**Volume per atom and density of crystals of space group R-3m that contain carbon**

For 8 crystals of space group R-3m that contain carbon we have calculated the volume per atom and density with PBEsol, and the runs were done in the unnamed plane-wave code. The results are tabulated below. Mean atomic masses are worked out from the formulae alone and are not part of the computed results.

\begin{tabular}{lrrr}
\hline
crystal & volume per atom (Å³) & mean atomic mass (u) & density (g/cm³) \\
\hline
B4C & 7.32 & 11.1 & 2.5 \\
CaC6 & 10.26 & 16.0 & 2.6 \\
Ti2HC & 9.71 & 27.2 & 4.7 \\
Hf2Al4C5 & 11.70 & 47.7 & 6.8 \\
VWC2 & 9.53 & 64.7 & 11.3 \\
Hf3C2 & 14.58 & 111.9 & 12.7 \\
Hf2C & 15.93 & 123.0 & 12.8 \\
TaWC2 & 10.64 & 97.2 & 15.2 \\
\hline
\end{tabular}

Volume per atom runs from 7.32 Å³ for B4C up to 15.93 Å³ for Hf2C. Where the volume per atom is larger, the mean atomic mass is mostly higher as well, though not in every case.

CaC6 goes against this: its volume per atom is larger than that of VWC2 (10.26 Å³ against 9.53 Å³), yet its mean atomic mass is lower (16.0 u against 64.7 u). Splitting the table, the 3 crystals that contain hafnium average 14.07 Å³ in volume per atom, and the rest average 9.49 Å³.